**Density and estimated Vickers hardness of crystals of space group Imm2**

Each row of the table is one of 7 crystals of space group Imm2, and the columns give the density and estimated Vickers hardness. These values were obtained by calculation with LDA in CP2K.

```
crystal     density (g/cm³)  estimated Vickers hardness (GPa)
Al3Sb2P               3.894                               5.6
In4BAsP4              4.989                               4.6
Al2GaSb2As            4.680                               5.4
Si2Ge2SnC             5.011                              10.7
Si3Ge5Sn2             4.952                               7.7
AlGa4Sb5              5.442                               5.2
Al2InSb3              4.926                               4.3
```

The estimated Vickers hardness and the density do not follow each other in any clear way across these crystals. Start by finding the ends of the range. AlGa4Sb5 has the highest density in the table, 5.442 g/cm³, and Al3Sb2P has the lowest density, 3.894 g/cm³.